The following table summarizes calculated Poisson's ratio, formation energy, effective hole mass and shear modulus for 13 crystals that contain selenium. The calculations employed PBEsol as implemented in VASP.

| crystal | structure | Poisson's ratio | formation energy (eV/atom) | hole mass (mₑ) | shear modulus (GPa) |
|---|---|---|---|---|---|
| Ca3PbSe4 | Pm-3m | 0.25 | −1.66 | 0.1 | 31.56 |
| Ba2SeS3 | P1 | 0.35 | −1.47 | 1.2 | 13.28 |
| ZnBe3SeS3 | R3m | 0.25 | −0.90 | 0.4 | 50.51 |
| ZnBe3Se2S2 | R3m | 0.26 | −0.84 | 0.4 | 47.98 |
| KHgSe | C2/m | 0.34 | −0.69 | 1.1 | 9.15 |
| ZnAlInSe4 | I-4 | 0.27 | −0.68 | 0.3 | 21.46 |
| NaGa2AgSe4 | I-4 | 0.38 | −0.60 | 0.3 | 11.94 |
| VCu3SeS3 | R3m | 0.26 | −0.59 | 0.6 | 26.80 |
| Al2CuAgSe4 | I-4 | 0.35 | −0.58 | 0.3 | 23.19 |
| Al2Au2SeS3 | C2 | 0.33 | −0.58 | 0.6 | 19.02 |
| MgCd3Te2Se2 | P3m1 | 0.37 | −0.56 | 0.2 | 13.18 |
| VCu3Se3S | R3m | 0.26 | −0.51 | 0.5 | 24.51 |
| ZnCd3Te2SeS | Cm | 0.35 | −0.47 | 0.2 | 16.83 |

The shear modulus ranges from 9.15 GPa for KHgSe to 50.51 GPa for ZnBe3SeS3. The data indicate an inverse tendency: where the Poisson's ratio is higher, the shear modulus is mostly lower.

A counterexample is given by Ba2SeS3 and KHgSe. With a Poisson's ratio of 0.35, Ba2SeS3 exceeds KHgSe (0.34) in this respect, but its shear modulus, 13.28 GPa, is higher than the 9.15 GPa found for KHgSe. Separating the 4 crystals that contain zinc from the rest gives mean shear modulus values of 34.20 GPa and 19.18 GPa, respectively.